Each of the 14 crystals with the zinc-blende structure in this table has its effective hole mass, maximum zone-centre phonon frequency without LO shift and shear modulus given, calculated with PBEsol in GPAW 26.7.0.

```
crystal  hole mass (mₑ)  max. phonon at Γ, no LO shift (cm⁻¹)  shear modulus (GPa)
SiGe               0.14                                 409.5                 56.3
CuCl               0.69                                 172.7                 10.2
AlAs               0.23                                 354.2                 39.2
CuI                0.38                                 145.3                 15.8
ZnTe               0.18                                 183.6                 24.5
ZnO                0.34                                 385.4                 39.5
BeTe               0.28                                 473.1                 40.5
ZnS                0.35                                 281.7                 34.7
GaAs               0.06                                 267.5                 41.7
CuBr               0.36                                 145.7                 12.0
MgTe               0.41                                 239.2                 11.6
BAs                0.23                                 694.9                128.4
BN                 0.52                                1050.8                389.5
CdS                0.27                                 234.9                 17.8
```

- The maximum zone-centre phonon frequency without LO shift ranges from 145.3 cm⁻¹ for CuI up to 1050.8 cm⁻¹ for BN.
- Crystals with a higher shear modulus mostly have a higher maximum zone-centre phonon frequency without LO shift too.
- Compare CuI and CuCl. The shear modulus of CuI is higher, 15.8 GPa against 10.2 GPa, but its maximum zone-centre phonon frequency without LO shift is lower: 145.3 cm⁻¹ against 172.7 cm⁻¹.
- A further exception is ZnTe compared with MgTe. By shear modulus, ZnTe comes out ahead with 24.5 GPa against 11.6 GPa. Its maximum zone-centre phonon frequency without LO shift is nonetheless lower, 183.6 cm⁻¹ against 239.2 cm⁻¹.
- Of the crystals here, 3 contain copper. The maximum zone-centre phonon frequency without LO shift averages 154.6 cm⁻¹ among them and 415.9 cm⁻¹ among the rest.